None of the values in this table are measured. The density of states near the Fermi level and mean nearest-neighbour distance of these 13 crystals that contain rhodium come from PBEsol calculations carried out in VASP 6.6.1. The mean atomic mass follows from the formula of each crystal and was not calculated.

| crystal | structure | DOS within 0.2 eV of the Fermi level (states/eV per atom) | mean nearest-neighbour distance (Å) | mean atomic mass (u) |
|---|---|---|---|---|
| Rh9Mo | P-6m2 | 1.42 | 2.658 | 102.2 |
| NbRhIr2 | P4/mmm | 0.42 | 2.734 | 145.1 |
| NiRh2 | Immm | 1.66 | 2.572 | 88.2 |
| Al4Rh | I4/m | 0.36 | 2.696 | 42.2 |
| Ag3Rh3Sb2 | P4mm | 0.57 | 2.758 | 109.5 |
| Al2NiRh | C2/m | 0.58 | 2.503 | 53.9 |
| Ti2NiRh | P4/mmm | 1.15 | 2.595 | 64.3 |
| Cu7Rh | P-6m2 | 0.40 | 2.353 | 68.5 |
| Cd2Rh | P4/mmm | 0.36 | 2.711 | 109.2 |
| Co2PtRh | P3m1 | 1.12 | 2.528 | 104.0 |
| CoNi2Rh | Heusler | 1.75 | 2.462 | 69.8 |
| Sc3RhC4 | Immm | 0.35 | 1.874 | 35.7 |
| LaRh2 | cubic Laves | 0.48 | 2.833 | 114.9 |

The largest mean nearest-neighbour distance in the table belongs to LaRh2, at 2.833 Å, and the smallest to Sc3RhC4, at 1.874 Å. On the whole, mean nearest-neighbour distance and mean atomic mass move in the same direction here. Crystals with a larger mean nearest-neighbour distance mostly show a higher mean atomic mass.

A counterexample is Al4Rh, which has a larger mean nearest-neighbour distance than Co2PtRh (2.696 Å against 2.528 Å) and still a mean atomic mass that is lower (42.2 u against 104.0 u). Another pair that goes against the trend is Al2NiRh and Cu7Rh. The mean nearest-neighbour distance of Al2NiRh is larger, 2.503 Å versus 2.353 Å, but its mean atomic mass of 53.9 u is lower than the 68.5 u of Cu7Rh.